Using PBE in VASP 6.6.1, the density and volume per atom were calculated for 6 crystals with the zinc-blende structure, and the results are tabulated below. The mean atomic mass column follows directly from each formula and was not calculated.

| crystal | density (g/cm³) | volume per atom (Å³) | mean atomic mass (u) |
|---|---|---|---|
| NaCl | 1.6 | 30.4 | 29.2 |
| FeSi | 4.0 | 17.3 | 42.0 |
| NiS | 4.7 | 16.1 | 45.4 |
| CrSb | 5.0 | 28.8 | 86.9 |
| TaGe | 8.4 | 25.2 | 126.8 |
| TaAs | 8.7 | 24.5 | 127.9 |

Of all the entries, NaCl has the largest volume per atom, at 30.4 Å³. The smallest volume per atom, 16.1 Å³, is found for NiS. In this table the volume per atom and the density show no clear relation. Density is the mean atomic mass divided by the volume per atom. With mass in u and volume in Å³, multiplying by 1.6605 gives g/cm³.